### Calculated values of minimum direct gaps for crystals that contain selenium

For 16 crystals that contain selenium I calculated the minimum direct gaps with PBE0@PBE, running the calculations in GPAW. The results are in the table that follows. The crystal structures used here had already been relaxed with PBE. The column for mean atomic mass needs no calculation. It follows from the formula of each crystal.

```
crystal	structure	minimum direct gap (eV)	mean atomic mass (u)
GaIn2BiSe6	R3	2.10	98.22
Mg2ZnCdSe4	Pm	3.12	67.79
Pb6SeS5	C2/m	1.51	123.54
Mg3HgSeS3	P3m1	2.33	56.08
Nb2Pd3Se8	Pbam	1.85	87.45
Pb2SeS	R-3m	1.37	131.36
MgZn3Se2S2	P3m1	3.21	55.31
Sn2PbTe2Se	P2_1/m	0.93	129.80
LiInSe2	R-3m	2.45	69.93
Mg2Cd3Te4Se	Cm	2.50	97.52
Zn5CdSe6	P3m1	2.44	76.09
Bi2SeO2	I4/mmm	2.78	105.79
Cd2PbSe2S	Imm2	3.06	103.67
Na2SeO4	Fddd	6.08	26.99
NaYSe2	R-3m	4.58	67.46
Li2TaNbSe6	R3	1.65	76.16
```

Crystals with a higher mean atomic mass mostly have a smaller minimum direct gap. Compare Bi2SeO2 with Li2TaNbSe6. Although Bi2SeO2 has the higher mean atomic mass, 105.79 u against 76.16 u, its minimum direct gap of 2.78 eV is larger than that of Li2TaNbSe6, 1.65 eV. I find the largest minimum direct gap for Na2SeO4, 6.08 eV, and the smallest for Sn2PbTe2Se, 0.93 eV. Averaged over the 4 crystals that contain lead, the minimum direct gap is 1.72 eV, compared with 2.92 eV for the remaining crystals.